Calculated lattice parameter a and formation energy for crystals with the antifluorite structure

For 12 crystals with the antifluorite structure, the table reports the lattice parameter a and formation energy. These are calculated values: GPAW 26.7.0 was used with PBE throughout.

```
crystal  a (Å)  formation energy (eV/atom)
Ti2Ni    5.848                       0.041
Rb2Te    8.590                      −1.011
K2Te     8.206                      −1.031
Cu2Se    5.850                       0.012
Ti2Ru    6.012                      −0.103
V2Ni     5.593                       0.445
Na2Te    7.325                      −0.936
Ag2Ru    6.224                       1.039
Li2Pb    6.670                      −0.042
Li2Te    6.522                      −1.041
Cu2Te    6.174                       0.093
Ca2Sn    7.569                      −0.619
```

The formation energy and the lattice parameter a tend to run in opposite directions here: a higher formation energy usually comes with a smaller lattice parameter a. Compare Ag2Ru with Ti2Ni. Although Ag2Ru has the higher formation energy (1.039 eV/atom, against 0.041 eV/atom for Ti2Ni), its lattice parameter a of 6.224 Å is larger than the 5.848 Å of Ti2Ni.